We calculate the volume per atom, formation energy and density of 19 crystals that contain cadmium with PBEsol, using Quantum ESPRESSO 7.5, and collect the results in the table below. Unlike the other columns, the mean atomic mass comes from the chemical formula, not from a calculation.

| crystal | volume per atom (Å³) | formation energy (eV/atom) | mean atomic mass (u) | density (g/cm³) |
|---|---|---|---|---|
| Mg2Zn3CdO6 (Cm) | 12.5 | −1.764 | 37.8 | 5.024 |
| NaYCdN2 (P-4m2) | 19.7 | −0.346 | 50.5 | 4.259 |
| ZnCdO2 (Pmc2_1) | 13.8 | −1.228 | 52.4 | 6.295 |
| KYCd2Cl8 (Cm) | 27.1 | −1.592 | 53.0 | 3.250 |
| Cs2CdSeSO6 (R3m) | 17.9 | −1.471 | 53.2 | 4.942 |
| Zn6Cd2SeS7 (P3m1) | 20.8 | −0.735 | 57.5 | 4.585 |
| In2Cd3O6 (R3m) | 14.9 | −1.274 | 60.3 | 6.736 |
| CdSnS2 (P4/mmm) | 21.4 | −0.488 | 73.8 | 5.717 |
| LaCdPO (R-3m) | 19.8 | −1.824 | 74.6 | 6.267 |
| Zn2Cd4Se3S3 (Pm) | 24.5 | −0.611 | 76.1 | 5.159 |
| Cd2SeS (R3m) | 26.5 | −0.585 | 84.0 | 5.268 |
| Cd6Te2SeS3 (Pmm2) | 28.3 | −0.502 | 92.1 | 5.395 |
| CdAs (Pbca) | 23.4 | −0.039 | 93.7 | 6.642 |
| CdSe (NiAs type) | 22.6 | −0.433 | 95.7 | 7.020 |
| Cd5HgSe6 (P-3m1) | 22.5 | −0.395 | 103.0 | 7.609 |
| Cd2AsI (R3m) | 32.8 | −0.265 | 106.7 | 5.407 |
| Ba3Zn2Cd (P-3m1) | 33.2 | −0.179 | 109.2 | 5.466 |
| Cd4Hg4TeSe4S3 (R3m) | 28.0 | −0.353 | 112.0 | 6.652 |
| Cd5Sn (R32) | 21.9 | 0.057 | 113.5 | 8.603 |

The formation energy is highest for Cd5Sn, at 0.057 eV/atom, and lowest for LaCdPO, at −1.824 eV/atom. You can see a tendency for the formation energy to be higher where the mean atomic mass is higher. LaCdPO does not fit this tendency: its mean atomic mass is higher than that of NaYCdN2 (74.6 u against 50.5 u), yet its formation energy is lower, −1.824 eV/atom against −0.346 eV/atom.